The formation energy and band gap of 10 crystals of space group R3 follow. They were calculated with GPAW, using PBEsol. Mean atomic mass comes from the chemical formula alone, not from the calculations.

```
crystal,formation energy (eV/atom),band gap (eV),mean atomic mass (u)
Al2RuBiO6,-1.8856,0.00,46
Ru4Si3Ge,-0.5833,0.18,70
Y2ScBiO6,-2.9985,3.17,53
NaAgBi2O6,-0.9190,0.00,64
Sc2Al3In3O12,-2.6029,3.08,35
Zr2CoNiO6,-2.2220,0.29,40
Ni3PtGe4,-0.2323,0.00,83
SrSnSb,-0.4586,0.00,109
InAu4Sn,-0.1094,0.00,170
AlFe2SbO6,-1.6031,0.15,36
```

There is a negative tendency. Where the formation energy is higher, the band gap is mostly smaller. Not every pair fits. For Ru4Si3Ge the formation energy is -0.5833 eV/atom and the band gap is 0.18 eV. For Al2RuBiO6 they are -1.8856 eV/atom and 0.00 eV. The band gap of Ru4Si3Ge is larger, although its formation energy is higher.